The table below covers 6 crystals of space group Amm2. The minimum direct gap and effective electron mass in it were calculated with rSCAN, using VASP. Before these calculations, the crystal structures had already been relaxed with PBEsol.

```
crystal    minimum direct gap (eV)  electron mass (mₑ)
ZrTiPb2S6                      1.2                 0.5
HfTiPb2S6                      1.3                 0.5
TiSnPb2S6                      1.6                 1.1
NbTlF8                         2.9                 0.5
Ca2ZrTiO6                      3.3                 0.9
Ba2TiSnO6                      3.3                 0.5
```

Knowing the effective electron mass of a crystal in this table doesn't really tell you much about its minimum direct gap. The 3 crystals that contain lead have a mean minimum direct gap of 1.4 eV, and the rest have one of 3.2 eV. Calculations of this kind do not show whether all of these crystals can be made, and some of them exist only on paper.